This table holds density of states near the Fermi level and work function for 10 films that contain germanium. The calculations used rev-vdW-DF2 as implemented in CP2K 2026.2. All crystal structures had been relaxed with PBE before these calculations.

| crystal | crystal structure | film | DOS within 0.2 eV of the Fermi level (states/eV per atom) | work function (eV) |
|---|---|---|---|---|
| Pt2SiGe(010) | Pmc2_1 | 18.3 Å | 0.41 | 4.66 |
| LaIrGe3(100) | I4mm | 8.9 Å | 0.47 | 4.17 |
| WSiGe(110) | I4mm | 6.9 Å | 0.65 | 4.64 |
| ZrTiSi2Ge2(110) | F222 | 4.4 Å | 0.53 | 4.46 |
| WMoSi2Ge2(110) | C2/m | 12.2 Å | 0.47 | 5.11 |
| LaCu2Ge2(100) | I4/mmm | 8.5 Å | 0.54 | 4.02 |
| Ga3Ge2(10-11) | R-3m | 10.5 Å | 0.40 | 4.28 |
| PdGe(001) | Pnma | 12.7 Å | 0.49 | 4.60 |
| CaYAgGe(100) | C2/m | 16.6 Å | 0.63 | 3.04 |
| Ti2SiGe3(100) | C2 | 4.3 Å | 0.79 | 4.69 |

WMoSi2Ge2(110) has the largest work function, at 5.11 eV. CaYAgGe(100) has the smallest work function, at 3.04 eV. There is no clear trend between work function and density of states near the Fermi level among these crystals. WSiGe(110) and PdGe(001) have nearly the same work function (4.64 eV and 4.60 eV). Their density of states near the Fermi level differs clearly: 0.65 states/eV per atom against 0.49 states/eV per atom. The 5 crystals that contain silicon have a mean work function of 4.71 eV. For the others, the mean is 4.02 eV.